Below are the change in volume per atom, distance to the site's neighbours and maximum gap near the Fermi level of 6 point defects in crystals that contain lithium, all computed with LDA using the unnamed plane-wave code.

\begin{tabular}{lrrrrr}
\hline
crystal & crystal structure & defect & change in volume (\%) & mean distance to neighbours (Å) & max. gap near the Fermi level (eV) \\
\hline
Li3Sb & P6\_3/mmc & 16.7\% Mg & 7.67 & 2.96 & 0.21 \\
LiNbO2 & P6\_3/mmc & P-doped, cell of 32 atoms & 5.36 & 2.29 & 1.36 \\
Li2SiO3 & Cmc2\_1 & Zn-doped, cell of 36 atoms & 3.38 & 2.12 & 4.31 \\
LiNbO3 & R3c & 12.5\% K & 3.20 & 2.47 & 2.31 \\
Li3PSeS3 & Cm & Br-doped, cell of 64 atoms & 0.64 & 2.52 & 1.01 \\
Li2NbBiO6 & R-3 & 14.3\% Sn & -0.36 & 2.05 & 1.76 \\
\hline
\end{tabular}

A larger maximum gap near the Fermi level tends to go with a smaller distance to the site's neighbours. One exception is Zn-doped Li2SiO3 compared with Li2NbBiO6 with 14.3% Sn: a larger maximum gap near the Fermi level (4.31 eV against 1.76 eV), but a larger distance to the site's neighbours (2.12 Å against 2.05 Å).